Calculations with PET-OMat-S+D3(BJ), performed in UPET 0.3.1, provide the density and mean nearest-neighbour distance of the 13 crystals that contain sulfur tabulated below. Mean atomic masses are also listed. They follow from the formula of each crystal rather than from the calculations.

\begin{tabular}{lrrrr}
\hline
crystal & structure & density (g/cm³) & mean nearest-neighbour distance (Å) & mean atomic mass (u) \\
\hline
BaCSNCl & P2\_1/m & 3.305 & 2.0065 & 46.2 \\
Al2Cu2Bi2S3Cl8 & P6\_3/m & 3.829 & 2.2367 & 57.6 \\
BaSrZn2S2O2 & Amm2 & 5.080 & 2.2692 & 56.5 \\
InCuSeS & P1 & 5.327 & 2.3629 & 72.3 \\
Zn4TeSe2S & Pm & 5.196 & 2.4171 & 72.4 \\
PtSnSe2S2 & P2/m & 6.929 & 2.4770 & 89.3 \\
W2Mo2Te3S5 & Cm & 7.304 & 2.4776 & 91.9 \\
Hf3SeS5 & R3 & 6.474 & 2.5485 & 86.1 \\
PtSn2Se4S2 & Cm & 6.648 & 2.5537 & 90.3 \\
Sn5Se2S8 & P-3m1 & 4.823 & 2.6070 & 67.2 \\
Hf2Sn3Se5S5 & P3m1 & 5.903 & 2.6237 & 84.6 \\
Sb2As2Te3S3 & Cm & 5.670 & 2.6688 & 87.2 \\
BiSbSeS2 & R3m & 6.157 & 2.7866 & 94.8 \\
\hline
\end{tabular}

The largest mean nearest-neighbour distance in the table belongs to BiSbSeS2 (2.7866 Å), whereas the smallest mean nearest-neighbour distance is found for BaCSNCl (2.0065 Å). The mean nearest-neighbour distance and the mean atomic mass show a broad tendency to go together. Crystals with a larger mean nearest-neighbour distance mostly also have a higher mean atomic mass. The trend does not hold for all pairs. The mean nearest-neighbour distance of Sn5Se2S8 is larger than that of PtSnSe2S2 (2.6070 Å against 2.4770 Å), but its mean atomic mass is lower (67.2 u against 89.3 u).